## Computed basal-plane phonon-limited resistivity at 300 K and Poisson's ratio for crystals of space group P-4m2

Using PBEsol in the unnamed plane-wave code, we calculated the basal-plane phonon-limited resistivity at 300 K and Poisson's ratio of 9 crystals of space group P-4m2, and the results are listed below. Mean atomic mass needs no calculation of the crystal. It is fixed by the formula.

```
crystal        basal-plane phonon-limited resistivity at 300 K (μΩ cm)  mean atomic mass (u)  Poisson's ratio
Al2W5Mo                                                          23.65                 133.6           0.2642
Zr2GaSb3                                                         19.80                 102.9           0.2162
Zr2AlSb3                                                         20.33                  95.8           0.2197
Al2WMo5                                                          20.19                  89.7           0.2675
Al2RuMo5                                                         20.02                  79.3           0.2805
VAl2Mo5                                                          26.13                  73.1           0.2671
Ti2Al2Cu2PdPt                                                    84.52                  72.3           0.3769
Ti2Al2Cu2PtRh                                                    76.44                  71.8           0.3798
Ti2Al2NiCu2Pt                                                    63.95                  66.3           0.3564
```

At the top end of the basal-plane phonon-limited resistivity at 300 K range sits Ti2Al2Cu2PdPt with 84.52 μΩ cm, and at the bottom end sits Zr2GaSb3 with 19.80 μΩ cm. A higher basal-plane phonon-limited resistivity at 300 K mostly comes with a higher Poisson's ratio in this table, though not in every case.

Exceptions exist. For Al2W5Mo, the basal-plane phonon-limited resistivity at 300 K is 23.65 μΩ cm and the Poisson's ratio 0.2642, for Al2RuMo5 they are 20.02 μΩ cm and 0.2805, so the basal-plane phonon-limited resistivity at 300 K of Al2W5Mo is higher while its Poisson's ratio is lower. Of the crystals listed, 3 contain platinum. Their mean basal-plane phonon-limited resistivity at 300 K is 74.97 μΩ cm, while the others have a mean of 21.69 μΩ cm.